### Results for crystals of space group Pmn2_1: bulk modulus and Poisson's ratio

Collected below are the bulk modulus and Poisson's ratio of 13 crystals of space group Pmn2_1, obtained from PBEsol calculations carried out with VASP. The column for mean atomic mass stands apart from the others, being derived from the formula rather than calculated.

| crystal | bulk modulus (GPa) | Poisson's ratio | mean atomic mass (u) |
|---|---|---|---|
| HfTiN | 205.8 | 0.2778 | 80.12 |
| AlInSe2 | 32.5 | 0.2292 | 74.94 |
| K2Na2PCl | 15.7 | 0.2896 | 31.77 |
| AlGaPN | 114.2 | 0.2870 | 35.42 |
| RuSbAs | 148.1 | 0.2338 | 99.25 |
| NiPtSi2 | 188.3 | 0.3134 | 77.49 |
| NiPdSi2 | 176.1 | 0.3256 | 55.32 |
| Al2SeS | 32.3 | 0.3029 | 41.25 |
| Cd2TeS | 49.6 | 0.3576 | 96.12 |
| HfSnO4 | 205.1 | 0.2952 | 60.20 |
| Al2AsP | 79.3 | 0.2801 | 39.96 |
| Ag3PSe4 | 47.6 | 0.3819 | 83.81 |
| Mg2TeSe | 41.2 | 0.3609 | 63.80 |

Ordering the crystals by bulk modulus does not bring any clear order into their values of Poisson's ratio. Of the crystals listed, Ag3PSe4 has the highest Poisson's ratio, at 0.3819, and AlInSe2 the lowest, at 0.2292. Averaged over the 4 crystals that contain aluminium, the Poisson's ratio is 0.2748, whereas the others average 0.3151.